# Table of maximum zone-centre phonon frequency without LO shift and effective electron mass for crystals of three elements

The table lists maximum zone-centre phonon frequency without LO shift and effective electron mass for 8 crystals of three elements, calculated with r2SCAN in the unnamed code.

```
crystal    structure  max. phonon at Γ, no LO shift (cm⁻¹)  electron mass (mₑ)
ZnHgSe2       Pmn2_1                                214.22               0.044
In2Se2S         Imm2                                344.87               0.171
Al2Ga3As5        R3m                                384.55               0.084
Al6Sb5P         Pmm2                                401.91               0.277
Al5As3P2         R3m                                459.71               0.322
Ba2Nb2O7        C2/m                                890.25               0.578
Si2N2O        Cmc2_1                               1081.77               0.460
H4NF          P6_3mc                               3189.48               0.634
```

The data show a tendency for a larger effective electron mass to go with a higher maximum zone-centre phonon frequency without LO shift. In2Se2S and Al2Ga3As5 deviate from this tendency. In2Se2S has the larger effective electron mass of the two (0.171 mₑ against 0.084 mₑ), yet its maximum zone-centre phonon frequency without LO shift is lower than that of Al2Ga3As5 (344.87 cm⁻¹ against 384.55 cm⁻¹). Maximum zone-centre phonon frequency without LO shift ranges from 214.22 cm⁻¹ for ZnHgSe2 to 3189.48 cm⁻¹ for H4NF.